This entry collects mean nearest-neighbour distance, density and density of states near the Fermi level for 12 crystals that contain nickel. The values come from r2SCAN calculations carried out in GPAW. Unlike the other columns, the mean atomic mass is fixed by the formula and was not calculated.

```
crystal      structure  mean atomic mass (u)  mean nearest-neighbour distance (Å)  density (g/cm³)  DOS within 0.2 eV of the Fermi level (states/eV per atom)
In4Ni3Ag         Im-3m                    93                               2.7628            9.503                                                      0.364
Nb2NiPt           P2/m                   110                               2.6671           11.963                                                      0.944
NiPt         CsCl type                   127                               2.5652           16.215                                                      1.475
NbNi3           I4/mmm                    67                               2.5510            9.252                                                      0.396
NbNi3             Pmmn                    67                               2.5048            9.264                                                      0.623
LuNi2Ge2        I4/mmm                    88                               2.4734            9.425                                                      0.606
Fe2Ni     antifluorite                    57                               2.3756            6.853                                                      0.764
MgNiPI            Pmm2                    60                               2.3735            4.086                                                      0.822
NiPdSiGe            Pm                    66                               2.3609            7.854                                                      0.261
NiIrSi2           Pmm2                    77                               2.3592           10.165                                                      0.277
Ni3Se2             R32                    67                               2.3584            7.454                                                      0.418
ZnNi3C           Pm-3m                    51                               2.0240            8.057                                                      0.780
```

In terms of density of states near the Fermi level, NiPt comes top with 1.475 states/eV per atom and NiPdSiGe bottom with 0.261 states/eV per atom. Knowing the density of states near the Fermi level of a crystal in this set gives little indication of its mean nearest-neighbour distance.